I ran PBEsol calculations in VASP 6.6.1 for 12 crystals that contain lead, and the table collects their minimum direct gap, effective electron mass and effective hole mass.

```
crystal              minimum direct gap (eV)  electron mass (mₑ)  hole mass (mₑ)
ScTaPb2O6 (Fm-3m)                        2.5                 0.3            0.46
PbTiO3 (I4/m)                            2.2                 1.0            1.15
Li2Nb2PbO7 (I4/mmm)                      2.2                 0.4            1.02
MgPbSeS (P3m1)                           1.7                 0.4            0.59
Ba3PbS4 (Pm-3m)                          1.7                 0.2            0.23
LiRePb2O6 (Fm-3m)                        1.4                 0.7            0.45
Zn3Pb3SeS5 (P3m1)                        1.2                 1.1            0.59
ZnPb3Se4 (P3m1)                          1.2                 0.4            0.50
LiPb2BiO6 (R3)                           1.2                 2.3            1.91
Cs2SnPbCl6 (P4/mmm)                      1.1                 0.2            0.12
ZrPbBi2O6 (R32)                          1.0                 3.0            0.62
HfPbBi2O6 (Pmm2)                         1.0                 0.6            1.09
```

On the whole, effective electron mass rises with effective hole mass in this table, with some exceptions. PbTiO3 does not fit the trend. Compared with ZrPbBi2O6, its effective hole mass is larger (1.15 mₑ against 0.62 mₑ), while its effective electron mass is smaller (1.0 mₑ against 3.0 mₑ). Averaged over the 3 crystals that contain bismuth, the effective electron mass is 2.0 mₑ, against 0.5 mₑ for the rest.